Single layers and their calculated maximum atomic spin moment and work function

The following table summarizes the maximum atomic spin moment and work function calculated for 8 single layers, where every calculation used optB86b-vdW in VASP 6.6.1. The crystal structures used in these calculations had previously been relaxed at the PBE level.

```
crystal    max. spin moment of an atom (μB)  work function (eV)
NbCrS4                                  2.5                 5.9
CoI2                                    2.2                 5.6
NiPS3                                   1.2                 5.5
NbCrSe4                                 2.6                 5.3
NiPSe2S                                 1.0                 5.2
CoICl                                   2.2                 5.1
NiPSe3                                  0.9                 5.1
ReWMo2Te8                               0.3                 4.2
```

Of all entries, NbCrS4 shows the largest work function, 5.9 eV, and ReWMo2Te8 the smallest, 4.2 eV. A larger work function is mostly found in crystals whose maximum atomic spin moment is also larger. Not all pairs follow the trend. For NbCrSe4, the maximum atomic spin moment is larger than for CoI2 (2.6 μB against 2.2 μB), while the work function of NbCrSe4 (5.3 eV) is smaller than that of CoI2 (5.6 eV). Averaged over the 3 crystals that contain sulfur, the work function is 5.5 eV, compared with 5.1 eV for the others.